### Crystals of space group P1 that contain germanium: lattice parameter a, bulk modulus and Young's modulus

For 14 crystals of space group P1 that contain germanium, we calculated the lattice parameter a, bulk modulus and Young's modulus with PET-MAD-S 1.6 in UPET, and the results are collected in the table below.

```
crystal        a (Å)  bulk modulus (GPa)  Young's modulus (GPa)
Si8GeSnC10      5.45               196.2                    386
W2MoSi5Ge       4.61               192.6                    348
Zn4Si2GeSnN8    5.17               180.3                    255
Mg4Si3GeN8      5.04               168.3                    261
Zn4SiGeSn2N8    5.29               165.9                    223
Mg4SiGe3N8      5.13               161.7                    243
TaNbGeSe        4.91               160.3                    239
Si10Ge5Pb       6.86                75.7                    113
CdCu2GeS4       6.57                70.4                     70
Zn2Ge2SbAsP2    5.65                66.4                     99
Si4Ge4Sn3Pb     7.25                58.2                     79
ZnAg2GeTe2Se2   6.21                46.4                     41
Hg2GeSnBi3P     6.45                33.3                     31
SiGeSeS3        5.63                26.4                     43
```

Crystals with a higher Young's modulus tend to have a smaller lattice parameter a. One departure from this trend involves Si8GeSnC10 and TaNbGeSe: although the Young's modulus of Si8GeSnC10 is higher (386 GPa versus 239 GPa), its lattice parameter a, 5.45 Å, is larger than that of TaNbGeSe, 4.91 Å.